Computed formation energy and volume per atom for crystals of space group P3m1

Calculations with PET-MAD-S 1.6 in UPET gave the formation energy and volume per atom of 7 crystals of space group P3m1, which are listed in the table.

| crystal | formation energy (eV/atom) | volume per atom (Å³) |
|---|---|---|
| VW2CN2 | −0.5263 | 9.815 |
| Ti3Ta2NbC6 | −0.9139 | 10.685 |
| Ga3SbN2 | −0.2987 | 16.004 |
| ZrTaAl2 | −0.0522 | 18.206 |
| AlGaIn2P4 | −0.4614 | 23.011 |
| Hf3Ge4Sn | 0.1288 | 26.511 |
| InAuSb2 | 0.0309 | 31.837 |

The formation energy was highest for Hf3Ge4Sn, with 0.1288 eV/atom, and lowest for Ti3Ta2NbC6, with −0.9139 eV/atom. Crystals with a larger volume per atom mostly had a higher formation energy as well. Ti3Ta2NbC6 (volume per atom 10.685 Å³, formation energy −0.9139 eV/atom) and VW2CN2 (volume per atom 9.815 Å³, formation energy −0.5263 eV/atom) did not fit: the crystal with the larger volume per atom had the lower formation energy.